Calculated effective hole mass, longitudinal speed of sound, effective electron mass and elastic constant C11 for crystals of space group P-43m

For 14 crystals of space group P-43m we calculated effective hole mass, longitudinal speed of sound, effective electron mass and elastic constant C11 with r2SCAN, using VASP, and collected the results in the table.

| crystal | hole mass (mₑ) | longitudinal speed of sound (km/s) | electron mass (mₑ) | C11 (GPa) |
|---|---|---|---|---|
| B4PN3 | 0.4 | 14.16 | 0.35 | 598.20 |
| B4P3N | 0.3 | 12.18 | 0.45 | 414.26 |
| InB3N4 | 0.9 | 9.54 | 0.82 | 466.73 |
| Al4P3N | 0.4 | 8.68 | 0.28 | 167.05 |
| Si3P4 | 0.3 | 7.85 | 0.38 | 139.34 |
| Al4AsP3 | 0.3 | 7.54 | 0.30 | 132.90 |
| GaAl3As4 | 0.2 | 5.77 | 0.16 | 117.00 |
| Si5Sn3 | 0.2 | 5.71 | 0.18 | 116.96 |
| Al4SbAs3 | 0.2 | 5.69 | 0.20 | 107.86 |
| Al4Sb3P | 0.2 | 5.33 | 0.21 | 95.96 |
| Ga4As3P | 0.1 | 5.32 | 0.07 | 123.41 |
| In4SbP3 | 0.1 | 4.50 | 0.04 | 87.84 |
| MgBe3Te4 | 0.4 | 4.46 | 0.42 | 81.40 |
| Mg3CdTe4 | 0.4 | 3.66 | 0.19 | 49.45 |

In most pairs, the crystal with the higher elastic constant C11 also has the higher longitudinal speed of sound. Ga4As3P and Si5Sn3 go against this. The elastic constant C11 is 123.41 GPa for Ga4As3P and 116.96 GPa for Si5Sn3, while the longitudinal speed of sound is 5.32 km/s for Ga4As3P and 5.71 km/s for Si5Sn3, so Ga4As3P has the lower longitudinal speed of sound despite its higher elastic constant C11.